For 9 crystals that contain lead, the table gives the volume per atom, density and density of states near the Fermi level. These are calculated values, obtained with LDA in VASP 6.6.1.

| crystal | structure | volume per atom (Å³) | density (g/cm³) | DOS within 0.2 eV of the Fermi level (states/eV per atom) |
|---|---|---|---|---|
| GePb | wurtzite | 31.1 | 7.5 | 0.2 |
| GePb3 | P2/m | 27.0 | 10.7 | 0.5 |
| BePbSeS | Pmm2 | 23.2 | 5.9 | 0.1 |
| Si5Pb | P3m1 | 22.5 | 4.3 | 0.2 |
| ZnPbSeS | P4/mmm | 21.9 | 7.3 | 0.2 |
| La2ZnAg4Pb | R-3m | 21.5 | 9.5 | 0.4 |
| AlCo2Pb2 | P-3m1 | 18.3 | 10.2 | 0.8 |
| CoPb | P6/mmm | 17.3 | 12.7 | 0.8 |
| TiTaPb2O6 | P4/mmm | 12.4 | 9.9 | 0.3 |

In this table, CoPb has the highest density, at 12.7 g/cm³, and Si5Pb the lowest, at 4.3 g/cm³. Crystals with a higher density mostly have a higher density of states near the Fermi level as well, though the trend is not strict. Compare GePb3 and AlCo2Pb2. The density is higher for GePb3 (10.7 g/cm³ against 10.2 g/cm³), but the density of states near the Fermi level of GePb3 is lower (0.5 states/eV per atom against 0.8 states/eV per atom), contrary to the trend.

One caution: calculations of this type do not show which of these crystals can be made, and some of them exist only on paper.